**Table of change in volume per atom and distance to the site's neighbours for point defects in crystals that contain platinum**

In this experiment the change in volume per atom and distance to the site's neighbours of 7 point defects in crystals that contain platinum were computed with PET-OMAD-S, and UPET was used for all runs. The table collects the results.

| crystal | crystal structure | defect | change in volume (%) | mean distance to neighbours (Å) |
|---|---|---|---|---|
| PtSn | NiAs type | 12.5% Ag | 1.3 | 2.786 |
| Pt | fcc | Ir-doped, cell of 27 atoms | -0.3 | 2.753 |
| NaLiPt4 | F-43m | Pb-doped, cell of 24 atoms | 1.0 | 3.146 |
| BaPtSb | P-6m2 | P-doped, cell of 24 atoms | -2.1 | 2.328 |
| Pt4Si3Ge | Pm | 16.7% Bi, −3% biaxial strain in the (001) plane | 11.5 | 2.993 |
| Pd3Pt5 | P2/m | 16.7% In | 1.8 | 2.781 |
| PtSi | Pnma | 6.25% Al | 0.1 | 2.628 |

Crystals with a larger distance to the site's neighbours tend to have a larger change in volume per atom as well. The tendency does not hold for Pb-doped NaLiPt4 compared with Pd3Pt5 with 16.7% In. With 3.146 Å its distance to the site's neighbours is larger than the 2.781 Å of Pd3Pt5 with 16.7% In, while its change in volume per atom of 1.0 % is smaller than 1.8 %. Of all crystals in the table, Pb-doped NaLiPt4 has the largest distance to the site's neighbours, at 3.146 Å, and P-doped BaPtSb the smallest, at 2.328 Å.